Values of Debye temperature, minimum optical phonon frequency, elastic constant C12 and Poisson's ratio for 8 crystals that contain tungsten are given below. They were computed with UPET 0.3.1 using PET-OMAD-S.

```
crystal           elastic Debye temperature (K)  min. optical phonon at Γ (cm⁻¹)  C12 (GPa)  Poisson's ratio
WPbO4 (I4_1/a)                            223.9                            48.96         69            0.352
RuWGe2 (Heusler)                          296.9                           112.81        174            0.379
TaW2Mo (P4/mmm)                           313.7                           141.86        206            0.338
TaW2Mo (F-43m)                            320.2                           165.02        188            0.333
TiAl7Rh3W (P312)                          402.7                            72.37        122            0.316
TaVWC2 (R3m)                              461.2                            79.33        151            0.299
CuW2O6 (Fm-3m)                            495.0                          -163.14         81            0.327
CrW2O9 (P-3m1)                            587.9                          -257.06        141            0.299
```

Debye temperature ranges from 223.9 K for WPbO4 to 587.9 K for CrW2O9. Poisson's ratio and Debye temperature tend to move in opposite directions across the table. One exception: Poisson's ratio is 0.379 for RuWGe2 and 0.352 for WPbO4, while Debye temperature is 296.9 K for RuWGe2 and 223.9 K for WPbO4, so the Debye temperature of RuWGe2 is higher despite its higher Poisson's ratio. Negative values in the phonon frequency table denote imaginary frequencies. A structure with an imaginary frequency is not stable in the given form.